These 11 crystals that contain zinc are listed with their band gaps, which we calculated with AM05 in Elk 10.4.9. Structure relaxation was done first, with PBEsol, and the values here build on those structures. No calculation is needed for the mean atomic mass, since the formula fixes it.

| crystal | structure | band gap (eV) | mean atomic mass (u) |
|---|---|---|---|
| ZnSe | P6_3mc | 1.37 | 72 |
| ZnTe | P6_3/mmc | 0.00 | 96 |
| Sc2ZnSi | P4/mmm | 0.00 | 46 |
| LiZn | Fd-3m | 0.00 | 36 |
| ZnTe | rock salt | 0.00 | 96 |
| Zn4TeSe2S | Pmm2 | 1.14 | 72 |
| ZnPbS2 | Pmmn | 0.35 | 84 |
| Ti2ZnPd | P4/mmm | 0.00 | 67 |
| ZnSe | zinc blende | 1.33 | 72 |
| ZnHgSeS | P3m1 | 0.29 | 94 |
| ZnTe | zinc blende | 1.31 | 96 |

Sorting by mean atomic mass does not put the band gap in any recognisable order.

With AM05, calculated band gaps tend to come out smaller than the measured values.